## Results for crystals that contain tellurium: band gap and volume per atom

The following table covers 18 crystals that contain tellurium. It shows their calculated band gap and volume per atom, obtained with r2SCAN in the unnamed code.

```
crystal               band gap (eV)  volume per atom (Å³)
CrIn2TeO8 (Cmmm)                0.3                11.727
Ti2Ge2TeO (P4mm)                0.0                16.638
Zr2Ge2TeO (P4mm)                0.0                18.669
Ge2Sn2TeO (P4mm)                0.0                22.291
Ag2Te (P2_1/c)                  0.0                23.058
Zn4TeSe2S (Pmm2)                1.5                23.231
Cd2Cu4Si2TeSe7 (Cm)             0.0                23.482
PdPt3Te8 (R-3)                  0.0                24.546
Cd2Cu4Si2Te3Se5 (Cm)            0.0                24.901
Cd4Te2SeS (P4/mmm)              0.0                25.017
Al2CuAsTe2 (I-4m2)              1.2                25.796
Mg2Cd2TeS3 (Cm)                 1.5                26.295
Y5ScAs3Te3 (Cm)                 0.0                26.356
TaTe2 (Pa-3)                    0.0                26.863
Mg4TeSe2S (P3m1)                2.2                27.057
ZnBeCdTe3 (Cc)                  2.0                28.417
Hg3TeS2 (P3m1)                  0.0                29.039
ZnAu2SnTe4 (I-42m)              0.0                31.581
```

- ZnAu2SnTe4 has the largest volume per atom in the table, 31.581 Å³. At the other end, CrIn2TeO8 has the smallest volume per atom, 11.727 Å³.
- The volume per atom and the band gap show no clear relation in this table.
- TaTe2 and Mg4TeSe2S have nearly the same volume per atom, 26.863 Å³ and 27.057 Å³. Their values of band gap, however, differ clearly: 0.0 eV against 2.2 eV.
- It helps to look at a subset. Among the crystals, 4 contain oxygen. Their mean volume per atom is 17.331 Å³, against 26.117 Å³ for the remaining ones.